## Calculated phonon-limited resistivity at 300 K and lattice parameter a of crystals of the Cu3Au type that contain aluminium

In the table that follows, 7 crystals of the Cu3Au type that contain aluminium are listed together with their phonon-limited resistivity at 300 K and lattice parameter a, as calculated with PBEsol in the unnamed code.

| crystal | resistivity from phonons at 300 K (μΩ cm) | a (Å) |
|---|---|---|
| Zr3Al | 31.8 | 4.329 |
| YAl3 | 8.2 | 4.222 |
| LuAl3 | 7.4 | 4.144 |
| ScAl3 | 6.3 | 4.071 |
| ZrAl3 | 9.4 | 4.071 |
| HfAl3 | 7.7 | 4.053 |
| LiAl3 | 4.8 | 4.001 |

Of all entries, the lattice parameter a of Zr3Al is the largest, with 4.329 Å. The lattice parameter a of LiAl3 is the smallest, with 4.001 Å. The lattice parameter a and the phonon-limited resistivity at 300 K are broadly related in the same sense, a larger lattice parameter a usually going with a higher phonon-limited resistivity at 300 K. An exception is provided by LuAl3 and ZrAl3. The lattice parameter a is larger for LuAl3, at 4.144 Å compared with 4.071 Å, yet the phonon-limited resistivity at 300 K of LuAl3 is lower, at 7.4 μΩ cm compared with 9.4 μΩ cm.